Formation energy and elastic constant C11 of crystals of two elements

Listed here are 10 crystals of two elements together with their formation energy and elastic constant C11, which were obtained from MACE-MPA-0 calculations in MACE.

| crystal | formation energy (eV/atom) | C11 (GPa) |
|---|---|---|
| Ta2N (P-31m) | -0.91 | 450.0 |
| GaP (wurtzite) | -0.42 | 134.2 |
| PdS (P4_2/m) | -0.36 | 150.0 |
| TiZn (CsCl type) | -0.19 | 131.6 |
| ZrMo2 (cubic Laves) | -0.14 | 228.2 |
| LiAg2 (cubic Laves) | -0.09 | 64.1 |
| VFe3 (Cu3Au type) | -0.05 | 86.5 |
| AlMo (R-3m) | -0.01 | 213.4 |
| Co2Cu (CdI2 type) | 0.07 | 323.9 |
| CrW2 (P-3m1) | 0.43 | 274.1 |

No clear relation between the elastic constant C11 and the formation energy is apparent in this table. Of all entries, Ta2N has the lowest formation energy at -0.91 eV/atom, whereas CrW2 reaches 0.43 eV/atom, the highest formation energy listed.